The table lists ionisation energy, minimum direct gap and electron affinity for 18 films with (001) faces, all computed with HSE06 in VASP. The crystal structures used here were relaxed with PBE first.

\begin{tabular}{lrrrrr}
\hline
crystal & crystal structure & film & ionisation energy (eV) & minimum direct gap (eV) & electron affinity (eV) \\
\hline
AlPO4(001) & P2\_1 & 4.5 Å & 9.597 & 7.311 & 2.29 \\
Cs2CdF4(001) & I4/mmm & 22.3 Å & 6.924 & 6.535 & 1.06 \\
BiF3(001) & Pnma & 7.6 Å & 8.735 & 5.744 & 3.00 \\
HfO2(001) & I4\_1/amd & 10.6 Å & 6.938 & 5.233 & 1.83 \\
SiO2(001) & P4\_12\_12 & 5.3 Å & 9.284 & 4.972 & 4.31 \\
MgO(001) & rock salt & 6.4 Å & 6.343 & 4.803 & 1.54 \\
AgCl(001) & rock salt & 11.2 Å & 6.620 & 3.806 & 3.99 \\
CsGaS2(001) & C2/c & 11.0 Å & 5.936 & 3.681 & 2.25 \\
SrO(001) & rock salt & 13.0 Å & 4.551 & 3.417 & 1.13 \\
TlI(001) & rock salt & 14.2 Å & 5.862 & 3.234 & 2.63 \\
PbS(001) & rock salt & 12.0 Å & 4.898 & 1.946 & 2.95 \\
SnO2(001) & rutile & 8.1 Å & 7.645 & 1.931 & 5.73 \\
Si(001) & diamond & 12.3 Å, H-capped & 5.406 & 1.793 & 3.61 \\
PbTe(001) & rock salt & 19.7 Å & 5.054 & 1.547 & 3.51 \\
Ge(001) & diamond & 18.7 Å, H-capped & 4.800 & 1.166 & 3.63 \\
PtSnSe(001) & P2\_13 & 12.7 Å & 5.485 & 0.954 & 4.60 \\
TiS2(001) & Fd-3m & 9.8 Å & 6.440 & 0.944 & 5.50 \\
Ru2Sb2TeS(001) & P2\_1 & 12.0 Å & 4.220 & 0.195 & 4.07 \\
\hline
\end{tabular}

The ionisation energy and the minimum direct gap tend to move together: higher ionisation energy, larger minimum direct gap. TiS2(001) breaks the pattern relative to SrO(001), with a higher ionisation energy (6.440 eV vs 4.551 eV) but a smaller minimum direct gap (0.944 eV vs 3.417 eV).